**Crystals that contain bismuth and their calculated elastic constant C44 and formation energy**

The table lists the elastic constant C44 and formation energy of 19 crystals that contain bismuth, all calculated with PBE in VASP.

```
crystal        structure  C44 (GPa)  formation energy (eV/atom)
HgSiBiN             P3m1        5.7                       0.484
GaBi              P4/mmm       10.0                       0.084
PtBi2             I4/mmm       15.1                      -0.112
GaBi3Br3           Pm-3m        2.1                      -0.232
YRuBi       half-Heusler       28.0                      -0.258
LiBiTe2             R-3m       16.4                      -0.525
Zr2Co2BiSb           R3m       80.5                      -0.599
NaBiSeS              R3m       20.1                      -0.740
K2Ca2BiAs           P4mm        6.1                      -0.768
BaLiBi             P-6m2       13.6                      -0.799
La4BiSb             I4mm       23.7                      -0.833
DyPtBi      half-Heusler       29.8                      -0.943
NiBiO3               R3c       60.5                      -0.963
NaLaBiI           P4/mmm       10.5                      -1.086
LiBiO3              R-3c       75.4                      -1.206
TaCd2BiO6            R-3       60.5                      -1.715
YBiO4           I4_1/amd       43.8                      -1.865
Li2NbBiO6            R-3       86.1                      -1.894
Al3BiO6               R3       73.5                      -2.428
```

- As the formation energy goes up, the elastic constant C44 mostly goes down.
- Zr2Co2BiSb breaks this: its formation energy is higher than that of NaLaBiI, -0.599 eV/atom against -1.086 eV/atom, yet its elastic constant C44 is higher, 80.5 GPa against 10.5 GPa.
- YRuBi and BaLiBi break the trend too: YRuBi has the higher formation energy, -0.258 eV/atom against -0.799 eV/atom, yet its elastic constant C44 is higher, 28.0 GPa against 13.6 GPa.